The table lists the ionisation energy and band gap of 11 films that contain tin, calculated with LDA in SIESTA 5.4.2. A relaxation with PBE precedes these calculations and supplies the crystal structures.

| crystal | crystal structure | film | ionisation energy (eV) | band gap (eV) |
|---|---|---|---|---|
| SnS2(001) | Fd-3m | 10.5 Å | 6.15 | 0.7 |
| SnPbTeSe(11-20) | R3m | 6.7 Å | 4.69 | 0.5 |
| SnPbSeS(11-20) | R3m | 8.5 Å | 4.68 | 1.0 |
| SnO2(100) | P4_2/nmc | 14.4 Å | 6.97 | 0.2 |
| Si5Sn(11-20) | P3m1 | 6.0 Å, H-capped | 4.91 | 1.4 |
| Ge3Sn(100) | Pmn2_1 | 6.3 Å, H-capped | 5.06 | 1.7 |
| Si2Ge3Sn(11-20) | P3m1 | 6.2 Å, H-capped | 4.79 | 1.3 |
| ZnSnO3(11-20) | R3c | 10.7 Å | 7.09 | 0.7 |
| SnTe(110) | rock salt | 13.6 Å | 4.68 | 0.5 |
| SnSiO4(100) | P-42_1m | 6.8 Å | 7.81 | 1.7 |
| SiGeSn2(11-20) | P3m1 | 4.3 Å, H-capped | 5.40 | 2.2 |

Among the 3 crystals that contain oxygen, the mean ionisation energy is 7.29 eV, against 5.04 eV for all other entries. In this table, the band gap and the ionisation energy show no clear relation.